## Electron affinity, ionisation energy and band gap of films with (001) faces that contain germanium

Below are the electron affinity, ionisation energy and band gap of 6 films with (001) faces that contain germanium. Each value was computed with LDA in SIESTA. The structures used here come from an earlier relaxation with PBEsol.

| crystal | crystal structure | film | electron affinity (eV) | ionisation energy (eV) | band gap (eV) |
|---|---|---|---|---|---|
| SiGe(001) | C2/c | 8.3 Å, H-capped | 3.679 | 5.098 | 1.419 |
| SiGeO4(001) | P-42_1m | 16.7 Å | 5.642 | 6.482 | 0.840 |
| MgGeO3(001) | C2/m | 12.5 Å | 4.253 | 6.602 | 2.348 |
| Al2Ga2GeO8(001) | C2/m | 7.6 Å | 5.825 | 7.006 | 1.181 |
| TiGeO4(001) | I4_1/a | 5.1 Å | 4.849 | 7.608 | 2.758 |
| HfGeO4(001) | I4_1/a | 7.8 Å | 4.144 | 7.754 | 3.610 |

Crystals with a higher ionisation energy tend to have a larger band gap. Compare SiGeO4(001) (ionisation energy 6.482 eV, band gap 0.840 eV) with SiGe(001) (ionisation energy 5.098 eV, band gap 1.419 eV). The ionisation energy is higher for SiGeO4(001), but the band gap is smaller, contrary to the tendency. The band gap ranges from 0.840 eV for SiGeO4(001) to 3.610 eV for HfGeO4(001).